Table of computed formation energy and lattice parameter a for crystals of space group P31m that contain antimony

We compute the formation energy and lattice parameter a of 18 crystals of space group P31m that contain antimony with r2SCAN, using VASP, and collect the results in the table below.

```
crystal	formation energy (eV/atom)	a (Å)
Ga3In2SbAs3N3	-0.052	5.48
Al3B3SbP2N3	-0.691	5.60
Al3B3Sb2PN3	-0.477	5.75
Ga3B2SbAs3N3	0.012	6.07
Al2Ga3SbAs3N3	-0.074	6.10
Al2Ga3InSb3N3	-0.215	6.38
TiOsSb	-0.265	6.59
ZrRuSb	-0.641	6.82
Al3Ga3SbAs3P2	-0.499	6.93
Ga6SbAs5	-0.396	7.01
Al3Ga3Sb2As3P	-0.434	7.07
Ga6Sb3AsP2	-0.281	7.11
Ga6Sb3As2P	-0.287	7.16
Mg3Si2GeSb6	0.021	7.64
In6Sb5N	-0.134	7.67
AlGa2In3Sb6	-0.207	7.75
Al2GaIn3Sb6	-0.216	7.76
Ca6Sb3Br2Cl	-1.654	8.08
```

The lattice parameter a ranges from 5.48 Å for Ga3In2SbAs3N3 to 8.08 Å for Ca6Sb3Br2Cl. Across the table, the formation energy gives no clear indication of the lattice parameter a. The lattice parameter a separates Al2Ga3InSb3N3 (6.38 Å) from Al2GaIn3Sb6 (7.76 Å), even though their formation energy nearly matches (-0.215 eV/atom and -0.216 eV/atom). Averaged over the 3 crystals that contain boron, the lattice parameter a is 5.81 Å. The other crystals give a mean of 7.04 Å.